Density and mean nearest-neighbour distance of crystals of space group P3m1: calculated values

Calculations with SevenNet-l3i5 in SevenNet gave the density and mean nearest-neighbour distance for 11 crystals of space group P3m1, which are tabulated below. The column for mean atomic mass followed from the composition alone and did not depend on the calculations.

| crystal | density (g/cm³) | mean atomic mass (u) | mean nearest-neighbour distance (Å) |
|---|---|---|---|
| Si5Ge2C3 | 3.9 | 32.2 | 2.10 |
| Ti3NbAl2C2 | 4.6 | 39.3 | 2.31 |
| GaInAsP | 4.8 | 72.6 | 2.47 |
| Ga2InAs3 | 5.2 | 79.8 | 2.52 |
| Mg2PBr | 2.9 | 39.9 | 2.58 |
| InNiAu | 11.9 | 123.5 | 2.62 |
| Hg4SeS3 | 7.2 | 122.2 | 2.62 |
| La2HSeSF | 5.7 | 68.1 | 2.62 |
| Si5Sn7 | 4.6 | 80.9 | 2.63 |
| ZnSnTeSe | 5.0 | 97.7 | 2.69 |
| Cu2AgSn2 | 8.2 | 94.5 | 2.69 |

The data showed a general tendency for the mean nearest-neighbour distance to be larger where the mean atomic mass was higher. Against this tendency, the mean atomic mass of InNiAu (123.5 u) exceeded that of Cu2AgSn2 (94.5 u), while the mean nearest-neighbour distance of InNiAu, at 2.62 Å, was smaller than that of Cu2AgSn2, at 2.69 Å. GaInAsP and Mg2PBr also departed from the trend. Although the mean atomic mass of GaInAsP (72.6 u) was higher than that of Mg2PBr (39.9 u), the mean nearest-neighbour distance of GaInAsP was smaller, at 2.47 Å compared with 2.58 Å.